Calculations with revTPSS in VASP supplied the electron affinity, band gap and ionisation energy shown for the 12 films with (110) faces in this table. Atomic positions and cells were taken from a prior relaxation with PBEsol.

```
crystal           crystal structure                     film  electron affinity (eV)  band gap (eV)  ionisation energy (eV)
BaPbTe2(110)                      –  10 Å, Pb at the surface                    4.44           0.88                   5.325
BaSrTe2(110)                      –  10 Å, Sr at the surface                    2.66           1.69                   4.351
TiSnS4(110)                    Imma                   10.0 Å                    5.28           0.96                   6.246
InAlN2(110)                  P4/mmm                    6.6 Å                    3.30           0.28                   3.576
Cs2TiBr2Cl4(110)               Imm2                   18.0 Å                    4.29           1.87                   6.165
CdTe(110)               zinc blende                   13.8 Å                    3.80           1.48                   5.280
InN(110)                zinc blende                    3.5 Å                    4.20           1.18                   5.378
NaSi2N3(110)                 Cmc2_1                   14.3 Å                    1.11           3.29                   4.408
Si(110)                     diamond          5.8 Å, H-capped                    3.43           1.51                   4.936
In2SbAs(110)                      –   9 Å, Sb at the surface                    3.79           0.68                   4.471
SiGeO4(110)                  C222_1                    5.0 Å                    3.94           4.55                   8.488
CsKSe(110)             half-Heusler                   14.2 Å                    1.36           1.97                   3.322
```

There is a broad tendency for the ionisation energy to follow the electron affinity, so that a larger electron affinity mostly comes with a higher ionisation energy. Compare BaPbTe2(110) with SiGeO4(110). The former has the larger electron affinity, 4.44 eV against 3.94 eV, but its ionisation energy is lower, 5.325 eV against 8.488 eV. Of the crystals in the table, TiSnS4(110) has the largest electron affinity, at 5.28 eV, and NaSi2N3(110) has the smallest, at 1.11 eV.